**Computed minimum direct gaps across crystals that contain nitrogen**

The table lists the minimum direct gaps of 17 crystals that contain nitrogen, calculated with PW91 in SIESTA. The geometries come from an earlier relaxation with PBEsol. The column for mean atomic mass is derived from the formula, not from the calculations.

```
crystal      structure  minimum direct gap (eV)  mean atomic mass (u)
GaInN2              Cm                     0.57                  53.1
Y3InN4            C2/m                     1.40                  54.7
ScAlInN3          I4mm                     0.97                  38.1
Ga3InN4           C2/m                     0.97                  47.5
AlIn4BN6          P3m1                     0.23                  48.4
AlGa2P2N          Imm2                     0.43                  40.4
Al3InN4           C2/m                     3.07                  31.5
GaAlN2              Pm                     2.33                  31.2
InB2PN2             Cm                     0.99                  32.6
Y2ScGaN4            Cm                     1.30                  43.6
GaAlN2            P2/m                     2.42                  31.2
TiSiN2O             Cc                     2.48                  24.0
GaAlN2          Pna2_1                     3.16                  31.2
Si2N2O          Cmc2_1                     5.18                  20.0
Sc3Ga2N5          C2/m                     1.37                  34.4
Sc2Al3In2N7         Cm                     2.44                  35.6
MgGeN2          Pna2_1                     2.83                  31.2
```

A higher mean atomic mass generally goes with a smaller minimum direct gap, although not in every case. A departure from this pattern appears for Y3InN4 and AlGa2P2N. The mean atomic mass is higher for Y3InN4 (54.7 u) than for AlGa2P2N (40.4 u), yet the minimum direct gap is larger for Y3InN4 (1.40 eV) than for AlGa2P2N (0.43 eV).

The calculations say nothing about whether each of these crystals can be made. Several exist only on paper.